The table holds 7 oxygen interstitials with their defect formation energy and maximum shift of a host atom, all calculated with MACE-MPA-0+D3(BJ) using MACE 0.3.16.

```
crystal    crystal structure                            defect  defect formation energy (eV)  max. shift of a host atom (Å)
Zn3AlInO6                R3m  O interstitial, cell of 34 atoms                         1.536                          0.670
Ba2ZrTiO6               Pmm2  O interstitial, cell of 41 atoms                         1.154                          0.683
ZrTi3O8                   Cm  O interstitial, cell of 37 atoms                         0.797                          0.722
MgO                 wurtzite  O interstitial, cell of 49 atoms                         1.028                          0.729
ZnIn4CdO8              F-43m  O interstitial, cell of 29 atoms                         1.248                          0.738
Al3Ga4As7                 C2  O interstitial, cell of 29 atoms                        -1.874                          0.872
KBa3Ru2O9           P6_3/mmc  O interstitial, cell of 31 atoms                        -0.208                          1.782
```

- Of all rows, the O interstitial in Zn3AlInO6 shows the highest defect formation energy, at 1.536 eV. The lowest defect formation energy belongs to the O interstitial in Al3Ga4As7, at -1.874 eV.
- As a rough rule, a larger maximum shift of a host atom comes with a lower defect formation energy in these crystals.
- I note the O interstitial in ZnIn4CdO8 as an exception. Against the O interstitial in ZrTi3O8, it has the larger maximum shift of a host atom (0.738 Å against 0.722 Å), while its defect formation energy is higher (1.248 eV against 0.797 eV).